### Crystals that contain nitrogen and their calculated bulk modulus, formation energy and transverse speed of sound

Calculated values of bulk modulus, formation energy and transverse speed of sound are given below for 17 crystals that contain nitrogen. All were obtained with r2SCAN+D3(BJ) using the unnamed plane-wave code.

| crystal | bulk modulus (GPa) | formation energy (eV/atom) | transverse speed of sound (km/s) |
|---|---|---|---|
| CuH12C4N20Cl2 (P4nc) | 21.70 | −0.059 | 2.31 |
| Sr6GaN5 (P6_3/mcm) | 68.73 | −0.827 | 2.68 |
| NaScZn4N4 (P2/m) | 141.53 | −0.495 | 3.92 |
| Sc3GaIn2N6 (R3) | 147.37 | −1.121 | 3.22 |
| MgGeN2 (P3m1) | 148.48 | −0.558 | 4.25 |
| Sc3Ga2InN6 (R3) | 155.91 | −1.190 | 3.44 |
| Sc4C3N (Pm-3m) | 175.28 | −0.800 | 4.93 |
| AlGaInN3 (Cc) | 185.19 | −0.831 | 4.09 |
| YSc2InN4 (I4/mmm) | 195.77 | −1.566 | 4.72 |
| Al3Ga2InN6 (P31m) | 197.00 | −1.056 | 4.61 |
| Sc4CN3 (Pm-3m) | 203.13 | −1.770 | 5.91 |
| ScInN2 (R-3m) | 205.08 | −1.108 | 4.30 |
| Sc3In2N5 (I4/mmm) | 206.84 | −1.343 | 4.76 |
| YSc2AlN4 (I4/mmm) | 207.55 | −1.835 | 5.60 |
| YScAlN3 (P3m1) | 209.81 | −1.766 | 5.05 |
| Al2Ga3InN6 (C2/m) | 244.53 | −0.543 | 4.74 |
| TiNbCN (P4/mmm) | 309.05 | −1.301 | 5.66 |

The bulk modulus ranges from 21.70 GPa for CuH12C4N20Cl2 to 309.05 GPa for TiNbCN. Crystals with a higher transverse speed of sound tend to have a higher bulk modulus as well. An exception is formed by Sc4C3N and ScInN2: the transverse speed of sound of Sc4C3N (4.93 km/s) is higher than that of ScInN2 (4.30 km/s), yet its bulk modulus (175.28 GPa) is lower than that of ScInN2 (205.08 GPa).